# Table of work function and density of states near the Fermi level for films with (0001) faces

For each of 10 films with (0001) faces, the table gives the work function and density of states near the Fermi level as calculated with PBE in SIESTA. Each structure had first been relaxed with PBEsol.

```
crystal        crystal structure    film  work function (eV)  DOS within 0.2 eV of the Fermi level (states/eV per atom)
IrRu(0001)                 P-3m1   8.6 Å                5.25                                                        0.9
Co3Si(0001)             P6_3/mmc   5.9 Å                4.79                                                        1.8
TaCo3(0001)                 R-3m  16.4 Å                4.75                                                        1.3
Mo2As2O(0001)               R-3m  18.9 Å                4.52                                                        0.8
TaGe2(0001)               P6_222  13.5 Å                4.21                                                        0.6
Mn3Sn(0001)             P6_3/mmc   4.2 Å                4.21                                                        1.3
In3Ni2(0001)               P-3m1   5.3 Å                4.12                                                        0.6
NbSi2(0001)               P6_222  10.9 Å                3.86                                                        0.8
VAlO3(0001)                  R-3  13.6 Å                3.09                                                        0.7
BaPb3(0001)                 R-3m  14.3 Å                2.82                                                        0.4
```

The largest work function in the table belongs to IrRu(0001), at 5.25 eV, and the smallest to BaPb3(0001), at 2.82 eV. Where the density of states near the Fermi level is higher, the work function is generally larger too. One departure from the tendency involves NbSi2(0001) and TaGe2(0001). Although NbSi2(0001) has the higher density of states near the Fermi level of the two, at 0.8 states/eV per atom against 0.6 states/eV per atom, its work function of 3.86 eV is smaller than the 4.21 eV of TaGe2(0001).